We calculated the volume per atom, Poisson's ratio and Young's modulus of 13 crystals of space group C2/m that contain nitrogen with MACE-MPA-0, using MACE, and collected the results in the table below. No calculation was needed for the mean atomic mass. It is fixed by each formula.

\begin{tabular}{lrrrr}
\hline
crystal & volume per atom (Å³) & Poisson's ratio & Young's modulus (GPa) & mean atomic mass (u) \\
\hline
Ti5CN4 & 9.621 & 0.213 & 456.6 & 30.74 \\
Hf6CN5 & 11.737 & 0.271 & 383.4 & 96.08 \\
HfTi5N6 & 9.981 & 0.246 & 376.2 & 41.82 \\
Sc3AlN4 & 10.766 & 0.226 & 361.0 & 27.23 \\
AlGa4N5 & 9.451 & 0.260 & 306.3 & 37.59 \\
Ti4CrMoN6 & 9.404 & 0.301 & 302.3 & 35.29 \\
YAl4N5 & 10.270 & 0.236 & 249.6 & 26.69 \\
Zr4Nb2N3 & 15.187 & 0.314 & 225.3 & 65.86 \\
YIn4N5 & 13.398 & 0.266 & 214.5 & 61.82 \\
TaNb4N5 & 11.144 & 0.399 & 173.9 & 62.26 \\
Sc2C3N6 & 11.492 & 0.338 & 138.2 & 19.09 \\
Y2C3N6 & 12.979 & 0.335 & 111.9 & 27.08 \\
CaCd2C3N6 & 14.168 & 0.365 & 65.2 & 32.08 \\
\hline
\end{tabular}

The range of Poisson's ratio runs from 0.213 for Ti5CN4 up to 0.399 for TaNb4N5. On the whole, the Young's modulus drops as the Poisson's ratio rises, though not in every case. Compare Hf6CN5 and YAl4N5. The Poisson's ratio is 0.271 for Hf6CN5 and 0.236 for YAl4N5, so Hf6CN5 has the higher Poisson's ratio. Still, its Young's modulus of 383.4 GPa is higher than the 249.6 GPa of YAl4N5. Another exception is Ti4CrMoN6 compared with YIn4N5. Its Poisson's ratio is higher, 0.301 against 0.266. Its Young's modulus, at 302.3 GPa, is nonetheless higher than that of YIn4N5, at 214.5 GPa. The mean Poisson's ratio is 0.241 among the 3 crystals that contain aluminium and 0.305 among the others.